The table below lists the change in volume per atom and distance to the site's neighbours of 13 point defects in crystals that contain niobium, calculated with PET-OMat-S in UPET 0.3.1.

| crystal | crystal structure | defect | change in volume (%) | mean distance to neighbours (Å) |
|---|---|---|---|---|
| TiTa2Nb3N6 | P3m1 | 16.7% Cl | 18.95 | 2.6901 |
| NbAlO4 | C2/m | Cd-doped, cell of 36 atoms | 4.52 | 2.2300 |
| NbAl3 | I4/mmm | Sn-doped, cell of 36 atoms | 1.42 | 2.8979 |
| TiNbCo4 | F-43m | Zr-doped, cell of 24 atoms | 1.08 | 2.8453 |
| TiNbCN | P3m1 | 11.1% B | 0.60 | 2.2715 |
| NbP | I4_1md | 5.56% Se | 0.53 | 2.6080 |
| Nb2W3C2N3 | P3m1 | 12.5% Hf | 0.43 | 2.3414 |
| NbCo2 | R-3m | 6.25% Ni, +0.5% biaxial strain in the (111) plane | 0.12 | 2.3720 |
| Ta3Nb3C2N4 | Pm | 25% O | 0.05 | 2.1929 |
| TiNbGe4 | F222 | 25% Ta | -0.06 | 2.8156 |
| Hf2TiNbC4 | C2/m | N-doped, cell of 32 atoms | -0.33 | 2.2762 |
| Nb | I4/mmm | W-doped, +1.5% biaxial strain in the (001) plane, cell of 32 atoms | -0.34 | 3.0421 |
| TaNb3P4 | Cm | 16.7% Mo | -1.36 | 2.5136 |

At the two ends of the change in volume per atom range stand TiTa2Nb3N6 with 16.7% Cl, at the top with 18.95 %, and TaNb3P4 with 16.7% Mo, at the bottom with -1.36 %. Knowing the change in volume per atom of a crystal in this set tells us little about its distance to the site's neighbours.